## A look at Fermi velocity, density, formation energy and lattice parameter a across crystals of the CsCl type

Below you'll find the Fermi velocity, density, formation energy and lattice parameter a of 10 crystals of the CsCl type. Everything was calculated in CP2K 2026.2 at the optB88-vdW level.

| crystal | mean Fermi velocity (×10⁵ m/s) | density (g/cm³) | formation energy (eV/atom) | a (Å) |
|---|---|---|---|---|
| LiIn | 12.1 | 5.07 | −0.301 | 3.42 |
| NaPb | 10.9 | 6.61 | −0.184 | 3.87 |
| CaTl | 9.1 | 7.04 | −0.500 | 3.86 |
| CaHg | 7.3 | 7.44 | −0.602 | 3.77 |
| CaCd | 6.8 | 4.56 | −0.419 | 3.81 |
| MgRh | 5.7 | 6.89 | −0.419 | 3.13 |
| WSi | 4.5 | 12.19 | 0.322 | 3.07 |
| TiMo | 4.1 | 7.59 | −0.065 | 3.16 |
| TiPd | 3.5 | 8.03 | −0.494 | 3.17 |
| VRu | 3.0 | 9.33 | −0.230 | 3.00 |

Of all the crystals listed, NaPb comes out with the largest lattice parameter a, 3.87 Å, while VRu has the smallest, 3.00 Å. Roughly speaking, crystals with a larger lattice parameter a tend to have a higher Fermi velocity too. CaTl and LiIn don't follow the trend. The lattice parameter a of CaTl is 3.86 Å, that of LiIn 3.42 Å, yet CaTl has the lower Fermi velocity: 9.1 ×10⁵ m/s against 12.1 ×10⁵ m/s. The 3 crystals that contain calcium have a mean lattice parameter a of 3.81 Å, the rest 3.26 Å.